The table below lists the band gap, ionisation energy and electron affinity of 11 films with (001) faces, all calculated with HSE06@PBE in GPAW. All calculations start from structures that were relaxed with PBE in a previous step.

\begin{tabular}{lrrrrr}
\hline
crystal & crystal structure & film & band gap (eV) & ionisation energy (eV) & electron affinity (eV) \\
\hline
Li2CO3(001) & C2/c & 5.8 Å & 6.66 & 7.431 & 0.8 \\
Na2SO4(001) & Fddd & 12.5 Å & 6.46 & 8.370 & 1.9 \\
PbCO3(001) & Pnma & 4.3 Å & 4.85 & 6.971 & 2.1 \\
MgH2(001) & rutile & 9.0 Å & 4.50 & 6.233 & 1.7 \\
BaO2(001) & I4/mmm & 3.5 Å & 4.42 & 5.539 & 1.1 \\
CaO(001) & rock salt & 9.7 Å & 4.27 & 5.313 & 1.0 \\
MoPbO4(001) & I4\_1/a & 9.2 Å & 4.09 & 8.021 & 3.9 \\
CaSe(001) & rock salt & 11.9 Å & 3.38 & 5.418 & 2.0 \\
AgCl(001) & rock salt & 16.9 Å & 2.51 & 6.715 & 4.2 \\
GeO2(001) & – & 7 Å, Ge at the surface & 2.01 & 8.493 & 6.5 \\
Si(001) & diamond & 15.0 Å, H-capped & 1.63 & 5.256 & 3.6 \\
\hline
\end{tabular}

As for the electron affinity, the two ends of the range are marked by GeO2(001) with 6.5 eV and by Li2CO3(001) with 0.8 eV. There is a general tendency in the table for the band gap to decrease as the electron affinity increases. You can see an exception in Na2SO4(001) and CaO(001): Na2SO4(001) has the larger electron affinity of the two, 1.9 eV compared with 1.0 eV, and still its band gap (6.46 eV) is larger than that of CaO(001) (4.27 eV). Likewise, the band gap of PbCO3(001), 4.85 eV, is larger than that of BaO2(001), 4.42 eV, even though the electron affinity of PbCO3(001) is larger (2.1 eV versus 1.1 eV).